Surface energy and mean nearest-neighbour distance of films with (001) faces

Using LAMMPS, the surface energy and mean nearest-neighbour distance were calculated at the rigid-ion Morse level for 19 films with (001) faces, and the values are summarised in the following table.

| crystal | crystal structure | film | surface energy (J/m²) | mean nearest-neighbour distance (Å) |
|---|---|---|---|---|
| SrO(001) | rock salt | 10.4 Å | 0.590 | 2.573 |
| Ba2SnO4(001) | I4/mmm | 6.7 Å | 0.619 | 2.296 |
| Ba2TiO4(001) | I4/mmm | 6.7 Å | 0.626 | 2.227 |
| MgSnO3(001) | C2/m | 18.1 Å | 1.058 | 1.978 |
| MgZnO2(001) | I4_1/amd | 6.4 Å | 1.064 | 2.085 |
| SrMgO2(001) | Pnma | 5.7 Å | 1.080 | 2.042 |
| NiO(001) | rock salt | 8.4 Å | 1.110 | 2.088 |
| SrCoGe2O6(001) | C2/c | 10.5 Å | 1.193 | 1.823 |
| ScAlO3(001) | C2/m | 12.8 Å | 1.342 | 1.888 |
| ZrGeO4(001) | I4_1/a | 7.9 Å | 1.453 | 1.806 |
| SiGeO4(001) | P2_1/c | 4.7 Å | 1.692 | 1.608 |
| ZrSiO4(001) | I4_1/a | 7.8 Å | 1.715 | 1.717 |
| TiGeO4(001) | P2_1/c | 9.8 Å | 1.921 | 1.852 |
| ZnSn2O5(001) | Cmcm | 10.4 Å | 1.993 | 1.953 |
| Mg3Zn2O5(001) | Immm | 7.5 Å | 1.996 | 2.042 |
| TiO2(001) | P4_2/mnm | 8.9 Å | 2.105 | 1.852 |
| Al2O3(001) | C2/m | 16.3 Å | 2.474 | 1.723 |
| GeO2(001) | P4_2/mnm | 7.3 Å | 2.654 | 1.782 |
| SnO2(001) | rutile | 4.8 Å | 2.682 | 1.940 |

The highest surface energy in the table is that of SnO2(001) (2.682 J/m²), and the lowest is that of SrO(001) (0.590 J/m²). The mean nearest-neighbour distance broadly decreases as the surface energy increases across the table. This tendency is not without exceptions. SnO2(001) has a higher surface energy than SiGeO4(001) (2.682 J/m² against 1.692 J/m²), yet its mean nearest-neighbour distance is larger (1.940 Å against 1.608 Å). Averaged over the 3 crystals that contain strontium, the surface energy is 0.954 J/m². For the other crystals the mean is 1.657 J/m².